We report calculated estimated Vickers hardness, minimum direct gap, elastic constant C44 and transverse speed of sound for 10 crystals that contain arsenic. Calculations used PBE in CP2K.

```
crystal    structure  estimated Vickers hardness (GPa)  minimum direct gap (eV)  C44 (GPa)  transverse speed of sound (km/s)
Ga4SbAs2P      I-42m                                 6                     0.16         49                             2.817
Al2InAs3        P3m1                                 5                     0.60         30                             2.845
Al3SbAs2       I-4m2                                 5                     1.11         45                             3.091
AlAs        wurtzite                                 6                     1.68         33                             3.310
Al3AsP2         P3m1                                 7                     2.34         41                             4.062
Al3AsP2        I-4m2                                 7                     1.94         58                             4.070
AlB2As3        I-4m2                                11                     0.73         84                             4.113
Al4AsP3        P-43m                                 7                     1.40         60                             4.174
B2SbAs         P-4m2                                15                     0.97        116                             4.233
B3SbAsP         P3m1                                17                     1.42        103                             4.806
```

The highest transverse speed of sound is found for B3SbAsP, the lowest transverse speed of sound for Ga4SbAs2P. In most cases the transverse speed of sound is higher where the estimated Vickers hardness is higher. Ga4SbAs2P deviates from this trend: its estimated Vickers hardness (6 GPa) exceeds that of Al3SbAs2 (5 GPa), yet its transverse speed of sound (2.817 km/s) is lower than that of Al3SbAs2 (3.091 km/s). Averaged over the 3 crystals that contain boron, the transverse speed of sound is 4.384 km/s. The other crystals average 3.481 km/s.